Calculated shear modulus and bulk modulus of crystals of three elements

Below are shear modulus and bulk modulus of 8 crystals of three elements, all computed with PET-MAD-S 1.6 using UPET.

| crystal | structure | shear modulus (GPa) | bulk modulus (GPa) |
|---|---|---|---|
| Rb2KBi | F-43m | 4.94 | 11.86 |
| CsK3Cl4 | Pm-3m | 9.68 | 16.66 |
| Pb2SeS | Fd-3m | 24.58 | 51.77 |
| GeSnTe2 | P4/mmm | 25.17 | 40.63 |
| Mg3SbAs | Pmm2 | 26.88 | 41.63 |
| In2CuAg5 | Pmm2 | 27.06 | 82.27 |
| Li8SnO6 | P6_3cm | 43.23 | 75.93 |
| TaNbN2 | Pc | 222.79 | 275.40 |

A higher shear modulus mostly goes with a higher bulk modulus. Compared with Pb2SeS, GeSnTe2 has a higher shear modulus (25.17 GPa, 24.58 GPa) and still a lower bulk modulus (40.63 GPa, 51.77 GPa). Values of shear modulus run from 4.94 GPa (Rb2KBi) up to 222.79 GPa (TaNbN2).